## Calculated volume per atom and density for crystals that contain antimony

The following table gives the volume per atom and density of 9 crystals that contain antimony. The values are results of rev-vdW-DF2 calculations carried out in VASP. The column of mean atomic mass derives from the formula alone, not from the calculations.

```
crystal                mean atomic mass (u)  volume per atom (Å³)  density (g/cm³)
B2SbP3 (Cmcm)                          39.4                18.153              3.6
SnSb2TeSe3 (P1)                       103.8                28.631              6.0
SnSb2Te4 (R-3m)                       124.7                32.597              6.4
GaInSb2 (P3m1)                        107.0                32.566              5.5
ScNiSb (half-Heusler)                  75.1                18.734              6.7
AlGa3In2Sb6 (P3m1)                     99.7                31.593              5.2
Sb4NCl (P3m1)                          89.4                24.387              6.1
BiSb5Te9 (Cm)                         131.1                33.052              6.6
AlSb (zinc blende)                     74.4                29.854              4.1
```

Sorting the table by volume per atom shows the mean atomic mass increasing for the most part. AlSb and Sb4NCl do not fit the pattern. With 29.854 Å³, AlSb has a larger volume per atom than Sb4NCl with 24.387 Å³, yet the mean atomic mass of AlSb (74.4 u) is lower than that of Sb4NCl (89.4 u). The 3 crystals that contain tellurium have a mean volume per atom of 31.427 Å³, the remainder one of 25.881 Å³. Of the crystals in the table, BiSb5Te9 has the largest volume per atom, at 33.052 Å³, and B2SbP3 the smallest, at 18.153 Å³.